# Minimum direct gap, formation energy and mean nearest-neighbour distance of crystals of two elements, calculated values

Using WC in SIESTA 5.4.2, we calculated the minimum direct gap, formation energy and mean nearest-neighbour distance of 8 crystals of two elements, which the table below summarizes. Unlike the other columns, the mean atomic mass is derived from the formula rather than calculated.

| crystal | minimum direct gap (eV) | formation energy (eV/atom) | mean nearest-neighbour distance (Å) | mean atomic mass (u) |
|---|---|---|---|---|
| SrO (P6_3/mmc) | 2.66 | -2.889 | 2.451 | 51.81 |
| YF3 (Fm-3m) | 6.15 | -4.039 | 2.386 | 36.48 |
| MgO (R-3m) | 3.86 | -2.817 | 2.123 | 20.15 |
| MgO (zinc blende) | 3.35 | -2.672 | 1.994 | 20.15 |
| WO3 (P4/ncc) | 0.99 | -2.239 | 1.839 | 57.96 |
| Si3N4 (Fd-3m) | 3.24 | -1.311 | 1.814 | 20.04 |
| WO3 (P-42_1m) | 0.90 | -2.238 | 1.811 | 57.96 |
| SiO2 (I4_1/amd) | 6.49 | -2.760 | 1.768 | 20.03 |

The formation energy mostly decreases as the mean nearest-neighbour distance increases. Compared with SiO2, WO3 (P4/ncc) has a larger mean nearest-neighbour distance (1.839 Å against 1.768 Å) but a higher formation energy (-2.239 eV/atom against -2.760 eV/atom), contrary to the trend. The mean nearest-neighbour distance spans from 1.768 Å for SiO2 to 2.451 Å for SrO.